UPET calculations at the PET-OMat-S level were carried out for 16 crystals that contain antimony, and the resulting mean nearest-neighbour distances are tabulated below. No calculation is required for the mean atomic mass, which is determined by the formula.

<table>
<tr><th>crystal</th><th>mean atomic mass (u)</th><th>mean nearest-neighbour distance (Å)</th></tr>
<tr><td>In2CuAu2Sb (R3m)</td><td>134.8</td><td>2.74</td></tr>
<tr><td>CsBaSb4 (Pm)</td><td>126.2</td><td>3.18</td></tr>
<tr><td>AlIn5Sb6 (Immm)</td><td>111.0</td><td>3.08</td></tr>
<tr><td>BaMnSb2 (I4/mmm)</td><td>108.9</td><td>3.05</td></tr>
<tr><td>LiLa2NiSb4 (P-4m2)</td><td>103.8</td><td>2.93</td></tr>
<tr><td>NiSb2 (Pnnm)</td><td>100.7</td><td>2.56</td></tr>
<tr><td>GaIn2BSb4 (Pm)</td><td>99.7</td><td>2.55</td></tr>
<tr><td>InNi2Sb (Pmn2_1)</td><td>88.5</td><td>2.57</td></tr>
<tr><td>Na4Au2SbAs (Amm2)</td><td>85.3</td><td>2.84</td></tr>
<tr><td>Ga2SbAs (Pmc2_1)</td><td>84.0</td><td>2.55</td></tr>
<tr><td>Cu3SbTe2S2 (C2)</td><td>79.0</td><td>2.39</td></tr>
<tr><td>GeBiSbS4 (I-4m2)</td><td>75.9</td><td>2.75</td></tr>
<tr><td>TaBiSb2O10 (Amm2)</td><td>56.7</td><td>1.93</td></tr>
<tr><td>Al5SbAs4 (R3m)</td><td>55.6</td><td>2.50</td></tr>
<tr><td>Ga3BSb4N8 (Pm)</td><td>51.2</td><td>1.90</td></tr>
<tr><td>AlAgSb4O12 (P2/m)</td><td>45.2</td><td>2.02</td></tr>
</table>

Of all entries, the mean nearest-neighbour distance is largest for CsBaSb4 (3.18 Å) and smallest for Ga3BSb4N8 (1.90 Å). Where the mean atomic mass is higher, the mean nearest-neighbour distance is, as a rule, larger too.

An exception is formed by GaIn2BSb4 and GeBiSbS4: the mean atomic mass of GaIn2BSb4 (99.7 u) is higher than that of GeBiSbS4 (75.9 u), yet its mean nearest-neighbour distance (2.55 Å) is smaller than that of GeBiSbS4 (2.75 Å). The tendency is likewise not followed by In2CuAu2Sb and BaMnSb2. The higher mean atomic mass is found for In2CuAu2Sb (134.8 u, compared with 108.9 u for BaMnSb2), while the mean nearest-neighbour distance of In2CuAu2Sb, 2.74 Å, is smaller than that of BaMnSb2, 3.05 Å. The mean atomic mass of TaBiSb2O10 (56.7 u) is nearly the same as that of Al5SbAs4 (55.6 u), but the mean nearest-neighbour distance differs clearly: 1.93 Å against 2.50 Å.